Crystals that contain arsenic: densities

Here are 13 crystals that contain arsenic with their densities. These values come from PBE calculations run in the unnamed plane-wave code. Unlike the other columns, the mean atomic mass is simply worked out from the formula.

\begin{tabular}{lrrr}
\hline
crystal & structure & density (g/cm³) & mean atomic mass (u) \\
\hline
ScAl2As3 & P-62m & 4.6 & 53.95 \\
BiAs & CsCl type & 9.4 & 141.95 \\
As2F & cubic Laves & 5.3 & 56.28 \\
GaAs3 & P4/mmm & 6.2 & 73.62 \\
Sn2As2Se & I4/mmm & 6.1 & 93.25 \\
Si2As2O & P6/mmm & 4.3 & 44.40 \\
Sn3As & P6\_3/mmc & 7.0 & 107.76 \\
Sn3As & Fm-3m & 7.3 & 107.76 \\
AlIn2As2P & I4/mmm & 4.5 & 72.91 \\
Rb3AlAs2 & P6/mmm & 1.8 & 72.20 \\
Rb4As & Pm-3m & 1.8 & 83.36 \\
La2LuAs3 & I4/mmm & 6.8 & 112.93 \\
In3SbAs2 & I-4m2 & 5.4 & 102.68 \\
\hline
\end{tabular}

With a density of 5.3 g/cm³ for As2F and 5.4 g/cm³ for In3SbAs2, the two are close in that respect, yet the mean atomic mass is quite different (56.28 u versus 102.68 u). There is a general tendency for the mean atomic mass to be higher when the density is higher, but it is a tendency, not a strict rule. For As2F and Rb4As, the density is 5.3 g/cm³ and 1.8 g/cm³, and the mean atomic mass is 56.28 u and 83.36 u. Here the crystal with the higher density has the lower mean atomic mass, against the tendency. Compared with As2F, the crystal Rb4As has heavier atoms but also more volume per atom, 77.7 Å³ against 17.6 Å³. Since density is mean atomic mass over volume per atom, the larger volume makes Rb4As the less dense one. If you take the 3 entries that contain aluminium, their density averages 3.6 g/cm³. For the others the average is 6.0 g/cm³.